We report the minimum direct gaps of 12 crystals that contain nitrogen, calculated at the RPBE level with Quantum ESPRESSO 7.5. Prior to these calculations, all structures were relaxed using PBE. Unlike the other columns, the mean atomic mass is determined by the formula and not by calculation.

| crystal | structure | minimum direct gap (eV) | mean atomic mass (u) |
|---|---|---|---|
| Al7BN8 | P3m1 | 3.98 | 19 |
| ScAl5N6 | R32 | 2.88 | 22 |
| Al5GaN6 | R32 | 2.87 | 24 |
| ScAlN2 | R-3m | 2.63 | 25 |
| Al7InN8 | P3m1 | 1.42 | 26 |
| ScGaBN3 | P3m1 | 2.40 | 28 |
| ScGa2BN4 | Pm | 2.62 | 31 |
| YSc2Al2InN6 | C2 | 2.08 | 36 |
| YGa2BN4 | Pm | 2.05 | 37 |
| Sc2ZrS2N2 | P-6m2 | 0.82 | 39 |
| GaInBN3 | P3m1 | 0.83 | 40 |
| Sc3In2N5 | C2/m | 1.73 | 43 |

In broad terms, the mean atomic mass tends to be lower where the minimum direct gap is larger. One exception is YSc2Al2InN6 relative to Al7InN8. The minimum direct gap is 2.08 eV for YSc2Al2InN6 and 1.42 eV for Al7InN8, but the mean atomic mass of YSc2Al2InN6, 36 u, is higher than the 26 u of Al7InN8. Among the 4 crystals that contain indium, the mean minimum direct gap is 1.51 eV. The remaining crystals have a mean of 2.53 eV.